# Gallium-doped crystals and their calculated maximum gap near the Fermi level, change in volume per atom and distance to the site's neighbours

In this experiment the maximum gap near the Fermi level, change in volume per atom and distance to the site's neighbours of 12 gallium-doped crystals were computed with PBEsol, and VASP was used for all runs. The table collects the results.

| crystal | crystal structure | defect | max. gap near the Fermi level (eV) | change in volume (%) | mean distance to neighbours (Å) |
|---|---|---|---|---|---|
| CaSiO3 | P-1 | Ga-doped, cell of 30 atoms | 4.57 | 2.5 | 1.820 |
| AlF3 | R-3c | Ga-doped, cell of 32 atoms | 6.96 | 0.9 | 1.884 |
| SiO2 | P4_2/mnm | Ga-doped, cell of 24 atoms | 4.99 | 3.5 | 1.914 |
| Sn3N4 | P6_3/m | Ga-doped, cell of 28 atoms | 0.46 | -1.8 | 1.933 |
| Zn2Sn3O8 | P6_3mc | Ga-doped, cell of 26 atoms | 0.91 | 1.4 | 1.948 |
| MgPbO3 | R3c | Ga-doped, cell of 40 atoms | 0.86 | 0.3 | 2.029 |
| SiC | Amm2 | Ga-doped, +3% biaxial strain in the (001) plane, cell of 32 atoms | 0.41 | 0.7 | 2.098 |
| Si5Ge3 | R3m | Ga-doped, cell of 32 atoms | 0.25 | 0.4 | 2.388 |
| Al4SbAs3 | Cm | Ga-doped, +1.2% biaxial strain in the (10-10) plane, cell of 32 atoms | 0.22 | 0.0 | 2.546 |
| Al2SbAs | R3m | Ga-doped, cell of 28 atoms | 0.41 | -0.2 | 2.563 |
| ZnCdTe2 | R3m | Ga-doped, −3% biaxial strain in the (0001) plane, cell of 28 atoms | 0.34 | 1.1 | 2.706 |
| Zn2Cd3Te5 | R3m | Ga-doped, cell of 30 atoms | 0.46 | -0.2 | 2.726 |

As a rule, where the maximum gap near the Fermi level is larger, the distance to the site's neighbours is smaller. Compare Ga-doped Zn2Cd3Te5 with Ga-doped Si5Ge3: although Ga-doped Zn2Cd3Te5 has the larger maximum gap near the Fermi level, 0.46 eV as opposed to 0.25 eV, its distance to the site's neighbours (2.726 Å) is larger than that of Ga-doped Si5Ge3 (2.388 Å). In the maximum gap near the Fermi level column, the top value is found for Ga-doped AlF3 and the bottom value for Ga-doped Al4SbAs3, 6.96 eV and 0.22 eV respectively.